**Computed density of states near the Fermi level and work function for films that contain ruthenium**

We consider 7 films that contain ruthenium. Their density of states near the Fermi level and work function were calculated at the optB88-vdW level with CP2K 2026.2 and are listed in the table. The geometries were taken from a preceding relaxation with PBEsol.

| crystal | crystal structure | film | DOS within 0.2 eV of the Fermi level (states/eV per atom) | work function (eV) |
|---|---|---|---|---|
| SrHfRu4Si4(010) | C2/m | 6.2 Å | 0.6 | 4.4 |
| RhRu2(001) | Cmcm | 4.3 Å | 1.4 | 5.3 |
| AlRu3(010) | Immm | 4.3 Å | 1.1 | 4.9 |
| Al4CuRu(100) | I422 | 11.9 Å | 0.5 | 4.4 |
| Ru3Re(0001) | P6_3/mmc | 8.6 Å | 1.2 | 5.2 |
| RuMoN2(11-20) | P6_3/mmc | 7.1 Å | 0.6 | 5.0 |
| GaRu3(0001) | P6_3/mmc | 10.8 Å | 1.3 | 5.0 |

Of all entries, RhRu2(001) shows the highest density of states near the Fermi level and Al4CuRu(100) the lowest, at 1.4 states/eV per atom and 0.5 states/eV per atom respectively. The density of states near the Fermi level and the work function broadly rise together: a higher density of states near the Fermi level usually goes with a larger work function. An example that departs from the trend is AlRu3(010). Its density of states near the Fermi level of 1.1 states/eV per atom lies above the 0.6 states/eV per atom of RuMoN2(11-20), yet its work function is smaller: 4.9 eV against 5.0 eV.